GPAW was used to compute the formation energies of 16 crystals that contain phosphorus with PBEsol. The table collects the results. The mean atomic mass is bookkeeping. It follows from the formula of each crystal.

| crystal | structure | formation energy (eV/atom) | mean atomic mass (u) |
|---|---|---|---|
| Zn3P2O8 | P2_1/c | −1.940 | 29.70 |
| Ba4Mg2P3Cl3 | C2/m | −1.384 | 66.43 |
| Nb4P2O | P-6m2 | −0.958 | 64.22 |
| CaCo2P2 | I4/mmm | −0.934 | 43.98 |
| HfP2S6 | Fdd2 | −0.694 | 48.09 |
| Li4Fe4As3P | Amm2 | −0.516 | 42.24 |
| Li4Zn4As3P | P-43m | −0.502 | 45.42 |
| ScPb2PS6 | Fm-3m | −0.472 | 68.27 |
| Mo2As3P | Cm | −0.391 | 74.61 |
| AlInP2 | Cm | −0.382 | 50.94 |
| AlIn3P4 | I-42m | −0.308 | 61.92 |
| LiAlPBr | P6_3mc | −0.213 | 36.20 |
| Mg3Cu3P4 | P-43m | −0.207 | 38.74 |
| CdP4 | P2_1/c | −0.080 | 47.26 |
| AlInB6As4P4 | P1 | −0.008 | 39.39 |
| Cd3AuP6 | P-1 | 0.033 | 72.00 |

Cd3AuP6 has the highest formation energy in the table, at 0.033 eV/atom. Zn3P2O8 has the lowest, at −1.940 eV/atom. In this set, the mean atomic mass does not track the formation energy. The two seem unrelated.